Listed below are 14 point defects in crystals that contain tin together with their density of states near the Fermi level and defect formation energy. The values come from r2SCAN calculations performed in GPAW.

| crystal | crystal structure | defect | DOS within 0.4 eV of the Fermi level (states/eV per atom) | defect formation energy (eV) |
|---|---|---|---|---|
| MgCu4Sn | F-43m | Mg-on-Sn antisite, cell of 24 atoms | 0.313 | 0.098 |
| InAg9AuSn | P4mm | Ag vacancy (next to 8 Ag and 4 Au), cell of 23 atoms | 0.299 | 0.764 |
| Si5GeSnPb | Cm | Sn vacancy, cell of 31 atoms | 0.230 | 1.822 |
| Si7Ge3Sn2 | P3m1 | Ge vacancy (site 2 of 3), cell of 35 atoms | 0.203 | 3.705 |
| Si2Ge5Sn | P3m1 | Ge vacancy (next to 3 Si and 1 Sn), cell of 31 atoms | 0.197 | 1.890 |
| Ge9Sn | R3m | Ge vacancy (site 8 of 9), cell of 29 atoms | 0.188 | 2.838 |
| SiGe2Sn | Pm | Ge vacancy (site 1 of 6), cell of 23 atoms | 0.150 | 1.504 |
| Ge2Sn5C3 | P3m1 | Ge vacancy (site 1 of 2), cell of 29 atoms | 0.149 | -0.786 |
| SiGeSn | P3m1 | Si vacancy (next to 3 Ge and 1 Sn), cell of 23 atoms | 0.132 | 1.988 |
| GeSn | P3m1 | Sn-on-Ge antisite (site 1 of 3), cell of 24 atoms | 0.118 | -0.078 |
| Si5Ge2SnC4 | Cm | Si interstitial, cell of 25 atoms | 0.110 | 3.771 |
| Si2Sn | P3m1 | Si-on-Sn antisite (site 2 of 4), cell of 36 atoms | 0.063 | -0.447 |
| Si2GeSn | P3m1 | Si-on-Sn antisite, cell of 36 atoms | 0.043 | -0.358 |
| MgSnS2 | Pmmm | S interstitial, cell of 25 atoms | 0.013 | 1.274 |

Among the crystals listed, the Mg-on-Sn antisite in MgCu4Sn has the highest density of states near the Fermi level, at 0.313 states/eV per atom, while the S interstitial in MgSnS2 has the lowest, at 0.013 states/eV per atom. No clear relation between the defect formation energy and the density of states near the Fermi level is apparent in this table. The defect energies are for neutral defects, with atoms exchanged with the pure elements.